A table of effective electron mass, Debye temperature, minimum optical phonon frequency and Poisson's ratio for crystals of three elements

Using PBEsol in Quantum ESPRESSO, we obtained the effective electron mass, Debye temperature, minimum optical phonon frequency and Poisson's ratio of 12 crystals of three elements. The table shows them.

| crystal | structure | electron mass (mₑ) | elastic Debye temperature (K) | min. optical phonon at Γ (cm⁻¹) | Poisson's ratio |
|---|---|---|---|---|---|
| B2PN | I-42d | 0.3 | 1332 | 391.4 | 0.146 |
| Mg3ZnO4 | Pm-3m | 0.3 | 777 | 180.3 | 0.227 |
| Sc3In2N5 | I4/mmm | 0.3 | 662 | 105.5 | 0.229 |
| SnSiO4 | I-4 | 0.6 | 249 | 121.4 | 0.233 |
| KAsS2 | R-3m | 0.2 | 363 | 57.1 | 0.238 |
| NaYF4 | R-3m | 0.6 | 402 | 102.3 | 0.250 |
| K3AuO | Pm-3m | 0.3 | 198 | 47.8 | 0.253 |
| Al3P2N | I-4m2 | 0.2 | 591 | 120.5 | 0.286 |
| InHO2 | Pmn2_1 | 0.2 | 507 | 101.1 | 0.291 |
| Mg3ZnSe4 | P-43m | 0.2 | 244 | 70.9 | 0.351 |
| BaSeS | Cc | 0.3 | 178 | 54.3 | 0.352 |
| ScSbO4 | I4_1/amd | 0.4 | 399 | 45.2 | 0.381 |

Crystals with a higher Poisson's ratio tend to have a lower minimum optical phonon frequency. Compare Al3P2N with KAsS2. The Poisson's ratio of Al3P2N is higher, at 0.286 against 0.238. But its minimum optical phonon frequency is higher, at 120.5 cm⁻¹ against 57.1 cm⁻¹.

Mg3ZnSe4 and K3AuO also break the trend. Mg3ZnSe4 has the higher Poisson's ratio (0.351 vs. 0.253), yet its minimum optical phonon frequency is higher than that of K3AuO (70.9 cm⁻¹ vs. 47.8 cm⁻¹). The mean minimum optical phonon frequency is 205.8 cm⁻¹ among the 3 crystals that contain nitrogen and 86.7 cm⁻¹ among the remaining ones.